## Electron affinity, ionisation energy and band gap of films that contain oxygen

This entry gives electron affinity, ionisation energy and band gap for 10 films that contain oxygen. The values come from PBEsol calculations in VASP.

| crystal | crystal structure | film | electron affinity (eV) | ionisation energy (eV) | band gap (eV) |
|---|---|---|---|---|---|
| TaAlSeO3(001) | – | 10 Å, Se at the surface | 4.88 | 6.043 | 1.17 |
| MgO(110) | – | 10 Å, Mg at the surface | 2.58 | 4.669 | 2.09 |
| HfO2(101) | – | 9 Å, O at the surface | 2.61 | 6.806 | 4.20 |
| HfTiO4(001) | C2/m | 21.7 Å | 4.03 | 6.866 | 2.84 |
| BaCO3(100) | C2/m | 6.7 Å | 1.48 | 5.382 | 3.90 |
| Zr2Hf3O10(001) | – | 8 Å, Zr at the surface | 2.06 | 5.077 | 3.01 |
| CaMgO4(001) | P2_1/c | 10.3 Å | 1.51 | 4.573 | 3.07 |
| BiAsO4(001) | I4_1/a | 11.6 Å | 4.73 | 7.284 | 2.55 |
| SnO2(001) | rutile | 9.6 Å | 6.00 | 6.581 | 0.58 |
| PdAs2O6(11-20) | P-31m | 4.9 Å | 5.79 | 7.420 | 1.63 |

The band gap mostly runs against the electron affinity. A larger electron affinity tends to mean a smaller band gap. An example that breaks the trend is HfO2(101), whose electron affinity of 2.61 eV is larger than the 2.06 eV of Zr2Hf3O10(001), but whose band gap of 4.20 eV is larger than the 3.01 eV of Zr2Hf3O10(001). A further case runs against the trend. HfTiO4(001) has a larger electron affinity than MgO(110) (4.03 eV and 2.58 eV). Even so, the band gap of HfTiO4(001) is larger than that of MgO(110) (2.84 eV and 2.09 eV). For MgO(110) and HfO2(101), the electron affinity is close (2.58 eV, 2.61 eV). The band gap is 2.09 eV for MgO(110) and 4.20 eV for HfO2(101). Split the table by whether the crystals contain hafnium. The 3 that do have a mean band gap of 3.35 eV. The others average 2.14 eV.